# Calculated density, maximum zone-centre phonon frequency without LO shift and minimum optical phonon frequency for crystals that contain zinc

Here we turn to 11 crystals that contain zinc. Their density, maximum zone-centre phonon frequency without LO shift and minimum optical phonon frequency, as calculated with PET-OMAD-S in UPET, are listed in the table that follows.

| crystal | structure | density (g/cm³) | max. phonon at Γ, no LO shift (cm⁻¹) | min. optical phonon at Γ (cm⁻¹) |
|---|---|---|---|---|
| HfZn3 | Cu3Au type | 9.81 | 164.6 | 107.1 |
| LiZnN | half-Heusler | 5.01 | 478.8 | 342.2 |
| MgZn2HgO4 | P3m1 | 6.70 | 588.6 | 25.9 |
| ZnPd2Bi | Heusler | 11.75 | 123.0 | 79.2 |
| Mg2Zn2Te3Se | Fmm2 | 4.61 | 279.5 | 52.1 |
| Lu2Zn3In3 | Pmm2 | 9.13 | 159.9 | 51.1 |
| Ca2ZnAs2 | I4/mmm | 3.62 | 336.6 | 37.6 |
| ZnPb4TeSe4 | P3m1 | 7.67 | 239.3 | 22.1 |
| ZrZnCu2 | Heusler | 8.21 | 224.1 | 134.4 |
| KNaZn2F6 | Fm-3m | 3.91 | 536.6 | −101.5 |
| BaZnPdAs2 | C2/m | 7.07 | 194.0 | 39.3 |

On the whole, crystals with a higher maximum zone-centre phonon frequency without LO shift tend to have a lower density, although the trend is not without exceptions. Looking closely, MgZn2HgO4 and Ca2ZnAs2 do not fit the pattern. The maximum zone-centre phonon frequency without LO shift is 588.6 cm⁻¹ for MgZn2HgO4 and 336.6 cm⁻¹ for Ca2ZnAs2, while the density is 6.70 g/cm³ for MgZn2HgO4 and 3.62 g/cm³ for Ca2ZnAs2, so the density of MgZn2HgO4 is higher. The density ranges from 3.62 g/cm³ for Ca2ZnAs2 up to 11.75 g/cm³ for ZnPd2Bi. The phonon table uses negative numbers to mark imaginary frequencies. Wherever such a value appears, the structure is not stable in this form.